The table below lists the maximum gap near the Fermi level and maximum atomic spin moment of 10 phosphorus-doped crystals that contain oxygen, all calculated with HSE06@PBE in GPAW. The crystal structures were relaxed beforehand with PBE.

```
crystal,crystal structure,defect,max. gap near the Fermi level (eV),max. spin moment of an atom (μB)
GaInO3,P6_3/mmc,"P-doped, cell of 30 atoms",1.145,0.274
SnSiO4,Cmmm,"P-doped, cell of 24 atoms",1.756,0.291
HfO2,P2_1/c,"P-doped, cell of 24 atoms",1.931,0.262
Ba2ZrHfO6,P4/mmm,"P-doped, cell of 30 atoms",2.022,0.255
HfSn3O8,Pmmm,"P-doped, cell of 24 atoms",1.262,0.271
InHO2,Pmn2_1,"P-doped, cell of 32 atoms",1.649,0.290
TaNbO5,Pm,"P-doped, cell of 28 atoms",1.855,0.291
SrAg4PbO4,C2,"P-doped, cell of 30 atoms",0.993,0.168
LaYTa2O8,P2,"P-doped, cell of 24 atoms",1.443,0.264
Mg2Se3C2O3,C2,"P-doped, cell of 30 atoms",1.553,0.221
```

In this table, the maximum gap near the Fermi level and the maximum atomic spin moment show no clear relation to each other.